Table lists 8 crystals that contain oxygen with formation energy and maximum atomic spin moment, calculated with PBE in Quantum ESPRESSO 7.5.

| crystal | formation energy (eV/atom) | max. spin moment of an atom (μB) |
|---|---|---|
| Mn2SeSO8 (Amm2) | -1.18 | 4.09 |
| LiCo7O8 (R-3m) | -0.78 | 2.53 |
| CrInO3 (R3c) | -1.71 | 2.42 |
| CrCoO3 (R32) | -1.49 | 2.17 |
| ZrHf2VO8 (Pmm2) | -3.04 | 0.90 |
| Ca2LaIrO6 (R-3) | -2.28 | 0.87 |
| Zr3VO8 (Immm) | -3.07 | 0.81 |
| KLaRu2O6 (P4/mmm) | -1.69 | 0.27 |

Where the formation energy is higher, the maximum atomic spin moment is mostly larger too. Counterexample: formation energy of KLaRu2O6 is higher than that of ZrHf2VO8 (-1.69 eV/atom, -3.04 eV/atom), yet the maximum atomic spin moment of KLaRu2O6 is smaller (0.27 μB, 0.90 μB).

Formation energy is almost the same for CrInO3 and KLaRu2O6, -1.71 eV/atom and -1.69 eV/atom. Maximum atomic spin moment differs clearly: 2.42 μB and 0.27 μB. Of all entries, Mn2SeSO8 has the largest maximum atomic spin moment and KLaRu2O6 the smallest (4.09 μB and 0.27 μB). Caveat: some of these crystals exist only on paper, and calculations of this kind do not show which of them can be made.